Maximum atomic spin moment and density of states near the Fermi level for a set of point defects in crystals that contain silicon

We consider 9 point defects in crystals that contain silicon. Their maximum atomic spin moment and density of states near the Fermi level, given in the table, are results of LDA calculations carried out in CP2K. The geometries were not optimized anew: they had been relaxed beforehand with PBE.

\begin{tabular}{lrrrr}
\hline
crystal & crystal structure & defect & max. spin moment of an atom (μB) & DOS within 0.4 eV of the Fermi level (states/eV per atom) \\
\hline
NiMoSi & half-Heusler & As-doped, cell of 24 atoms & 0.000 & 1.46 \\
VNiSi & P-62m & 16.7\% Sb & 0.688 & 1.00 \\
TiCoSi & P-62m & 11.1\% Ge & 0.000 & 0.77 \\
CaMnSi & P4/nmm & Ge-doped, cell of 24 atoms & 2.449 & 0.72 \\
VSiC2 & P3m1 & Al-doped, cell of 36 atoms & 0.536 & 0.54 \\
CoCu2SiS4 & I-42m & Si-on-Cu antisite, cell of 32 atoms & 1.851 & 0.45 \\
V2Si3C5 & P3m1 & C-on-Si antisite (site 2 of 3), cell of 40 atoms & 0.000 & 0.40 \\
Cu4SiGeO8 & I-4 & 12.5\% N & 0.463 & 0.33 \\
VSi3C4 & P3m1 & N-doped, cell of 32 atoms & 0.000 & 0.27 \\
\hline
\end{tabular}

No consistent connection between the maximum atomic spin moment and the density of states near the Fermi level can be discerned in these data.